For 9 crystals with the Heusler structure that contain lead, Fermi velocity and lattice parameter a were computed using r2SCAN in VASP 6.6.1, and the results are collected below. No calculation lies behind the mean atomic mass. It is fixed by the composition in the formula.

| crystal | mean Fermi velocity (×10⁵ m/s) | a (Å) | mean atomic mass (u) |
|---|---|---|---|
| CdAg2Pb | 12.485 | 7.0060 | 133.8 |
| CdCu2Pb | 11.858 | 6.6155 | 111.7 |
| LiAg2Pb | 10.871 | 6.7886 | 107.5 |
| ZnNi2Pb | 6.653 | 6.1118 | 97.5 |
| FeCo2Pb | 9.569 | 6.0792 | 95.2 |
| MnCo2Pb | 3.921 | 6.0826 | 95.0 |
| Li2InPb | 12.428 | 6.9108 | 84.0 |
| Li2CdPb | 10.700 | 6.8129 | 83.4 |
| Li2MgPb | 8.849 | 6.7527 | 61.3 |

The Fermi velocity ranges from 3.921 ×10⁵ m/s for MnCo2Pb to 12.485 ×10⁵ m/s for CdAg2Pb. Crystals with a larger lattice parameter a mostly have a higher Fermi velocity as well, though not in every case. Compare ZnNi2Pb with FeCo2Pb. The lattice parameter a of ZnNi2Pb is 6.1118 Å, that of FeCo2Pb 6.0792 Å, and yet the Fermi velocity of ZnNi2Pb (6.653 ×10⁵ m/s) is lower than that of FeCo2Pb (9.569 ×10⁵ m/s). Likewise for Li2CdPb against CdCu2Pb: the lattice parameter a of Li2CdPb is larger, 6.8129 Å against 6.6155 Å, yet its Fermi velocity is lower, 10.700 ×10⁵ m/s against 11.858 ×10⁵ m/s. For FeCo2Pb the lattice parameter a is 6.0792 Å and for MnCo2Pb it is 6.0826 Å, nearly equal. The Fermi velocity, however, is 9.569 ×10⁵ m/s for FeCo2Pb and 3.921 ×10⁵ m/s for MnCo2Pb.